Each row of the table corresponds to one of 11 crystals of space group R-3m and gives its band gap, minimum optical phonon frequency and maximum zone-centre phonon frequency without LO shift. The values were calculated with PBEsol using VASP 6.6.1.

| crystal | band gap (eV) | min. optical phonon at Γ (cm⁻¹) | max. phonon at Γ, no LO shift (cm⁻¹) |
|---|---|---|---|
| B6As | 2.62 | 223.0 | 1018 |
| K4BeSb2 | 1.07 | 27.6 | 712 |
| NaAlO2 | 4.90 | 199.7 | 664 |
| Li4NCl | 1.70 | 138.2 | 619 |
| ScHfN2 | 0.00 | 188.3 | 596 |
| CdPtF6 | 2.39 | -51.5 | 585 |
| LiPt2S3 | 0.78 | 75.1 | 356 |
| Mg4AlSb | 0.00 | 64.6 | 313 |
| CaGa2 | 0.00 | 130.0 | 194 |
| AgAu3Se2 | 0.00 | 45.1 | 158 |
| Cs2Cd2I3Br3 | 0.00 | -27.0 | 155 |

A higher maximum zone-centre phonon frequency without LO shift mostly goes together with a larger band gap in this set, with some exceptions. An example that runs the other way is K4BeSb2, whose maximum zone-centre phonon frequency without LO shift of 712 cm⁻¹ is higher than the 585 cm⁻¹ of CdPtF6, while its band gap, 1.07 eV, is smaller than the 2.39 eV found for CdPtF6. With PBEsol, calculated band gaps tend to come out smaller than the measured values. In the phonon tables, a negative frequency stands for an imaginary one, and its presence means that the structure is not stable in the form given.